### Crystals that contain gallium and their calculated minimum direct gap and effective hole mass

For 12 crystals that contain gallium, the minimum direct gap and effective hole mass were obtained from LDA calculations in CP2K 2026.2 and are collected in the following table. The structures used here were obtained from a preceding relaxation with r2SCAN. The mean atomic mass is included for reference and is derived from the chemical formula rather than from the calculations.

| crystal | structure | mean atomic mass (u) | minimum direct gap (eV) | hole mass (mₑ) |
|---|---|---|---|---|
| Al2Ga2InAs5 | Imm2 | 68.28 | 0.5 | 0.110 |
| Ga2In3P5 | C2 | 63.88 | 0.7 | 0.152 |
| GaAl3As4 | Cc | 56.29 | 1.2 | 0.183 |
| Al4GaB3As8 | Cm | 50.59 | 0.5 | 0.201 |
| AlGa4P5 | R3m | 46.07 | 1.6 | 0.213 |
| Al3GaP4 | Cc | 34.32 | 1.5 | 0.293 |
| Ga5B2N7 | R3m | 33.45 | 2.5 | 0.494 |
| Ga3AlN4 | Cm | 36.52 | 2.4 | 0.564 |
| Ga2O3 | R-3c | 37.49 | 2.9 | 1.339 |
| ScAl4Ga3N8 | Cm | 29.63 | 3.1 | 1.357 |
| AlGaIn2O6 | Cm | 42.23 | 1.4 | 3.071 |
| YAl4Ga3N8 | Cm | 32.38 | 2.7 | 3.190 |

A mean minimum direct gap of 2.7 eV is obtained for the 4 crystals that contain nitrogen, and one of 1.3 eV for the remaining crystals. Crystals with a higher mean atomic mass tend to have a smaller minimum direct gap. This tendency does not hold for Ga2O3 and Al3GaP4. Although Ga2O3 has the higher mean atomic mass of the two (37.49 u against 34.32 u), its minimum direct gap, 2.9 eV, is larger than that of Al3GaP4, 1.5 eV.